# Computed effective electron mass and effective hole mass for a set of crystals that contain sulfur

We calculated the effective electron mass and effective hole mass of 6 crystals that contain sulfur with BLYP in SIESTA. The results are collected in the table below. Before these calculations, the structures had been relaxed with PBEsol, which is a different method. Only the mean atomic mass does not come from the calculations. It is computed from the formula.

```
crystal           electron mass (mₑ)  hole mass (mₑ)  mean atomic mass (u)
CdS (P6_3mc)                    0.13             0.3                  72.2
ZnCd7S8 (Cm)                    0.14             0.4                  69.3
Zn3Cd5S8 (Cm)                   0.15             0.4                  63.4
Zn5Cd3S8 (Cm)                   0.16             0.4                  57.5
ZnS (P6_3mc)                    0.18             0.4                  48.7
CaH2CS3Cl (C2/m)                0.70             1.1                  23.2
```

CaH2CS3Cl has the largest effective electron mass, 0.70 mₑ. CdS has the smallest, 0.13 mₑ. For this table, ranking the crystals by effective electron mass from top to bottom gives the ranking by mean atomic mass from bottom to top.